Below are the minimum direct gaps of 7 crystals of space group P6_3/m. None of these numbers are measured. They come from PBE calculations done in Quantum ESPRESSO. The average atomic mass is just a consequence of the composition, so it is not an output of the calculations.

| crystal | mean atomic mass (u) | minimum direct gap (eV) |
|---|---|---|
| LaF3 | 49.0 | 6.625 |
| SiP2O7 | 20.2 | 5.768 |
| Li2CO3 | 12.3 | 5.376 |
| Si3N4 | 20.0 | 4.448 |
| Cs2TiGe3O9 | 45.0 | 3.096 |
| SiAs2O7 | 29.0 | 2.862 |
| SiSb2O7 | 38.4 | 1.853 |

I could not see any consistent connection between the mean atomic masses and the minimum direct gaps in this set.